We ran PBE+U calculations in VASP for 13 crystals that contain erbium, and the table shows the resulting formation energy and net spin moment per atom outside the frozen 4f shells. Mean atomic masses are taken from the formulas and are not part of the calculated output.

```
crystal               mean atomic mass (u)  formation energy (eV/atom)  net moment per atom, without frozen 4f (μB)
BaEr2FeO5 (I4/mcm)                    67.5                      -3.173                                        0.444
SrEr2Fe2O7 (I4/mmm)                   53.8                      -2.890                                        0.000
Sr4Er2Co6O13 (Fmmm)                   49.9                      -2.351                                        0.000
BaErNi2O5 (P4/mmm)                    55.8                      -2.339                                        0.333
Ba2ErNi3O8 (P4/mmm)                   53.3                      -2.123                                        0.214
ErMn4Cu3O12 (Im-3)                    38.5                      -1.842                                        0.797
Gd2Er3Sn2P (Amm2)                    135.6                      -0.781                                        0.000
GdErSn (P6_3/mmc)                    147.7                      -0.572                                        2.803
Eu2Er4Al2Si7 (C2/m)                   81.6                      -0.556                                        0.959
Gd2ErGa8Ni3 (Immm)                    86.8                      -0.554                                        1.031
Gd2ErNi11B4 (P6/mmm)                  65.0                      -0.452                                        0.787
Eu4ErAl18Rh6 (F-43m)                  64.8                      -0.391                                        1.012
GdEr4Zn5 (P4/mmm)                    115.3                      -0.347                                        0.810
```

On the whole, net spin moment per atom outside the frozen 4f shells and formation energy rise together here: a larger net spin moment per atom outside the frozen 4f shells usually comes with a higher formation energy. An example that goes the other way: the net spin moment per atom outside the frozen 4f shells of BaEr2FeO5 (0.444 μB) is larger than that of Gd2Er3Sn2P (0.000 μB), and still BaEr2FeO5 has a lower formation energy, -3.173 eV/atom compared with -0.781 eV/atom. GdErSn and GdEr4Zn5 also go against the tendency: GdErSn has the larger net spin moment per atom outside the frozen 4f shells of the two (2.803 μB against 0.810 μB), yet its formation energy is lower (-0.572 eV/atom against -0.347 eV/atom). The formation energy spans from -3.173 eV/atom for BaEr2FeO5 up to -0.347 eV/atom for GdEr4Zn5.